Listed: 9 crystals with the hcp structure, with their volume per atom and density from revPBE+D3(BJ) calculations in VASP 6.6.1.

| crystal | volume per atom (Å³) | density (g/cm³) |
|---|---|---|
| Ta | 18.0 | 16.70 |
| Mg | 21.2 | 1.90 |
| Re | 14.5 | 21.28 |
| Pd | 14.5 | 12.20 |
| Sb | 25.1 | 8.06 |
| Hf | 21.6 | 13.70 |
| Zr | 22.1 | 6.86 |
| Si | 12.9 | 3.60 |
| Ru | 13.3 | 12.62 |

No clear link between volume per atom and density is visible here. The density follows from two quantities: the mean atomic mass in u and the volume per atom in Å³. Their ratio, times 1.6605, is the density in g/cm³. Sb has the largest volume per atom in the table, 25.1 Å³, and Si the smallest, 12.9 Å³.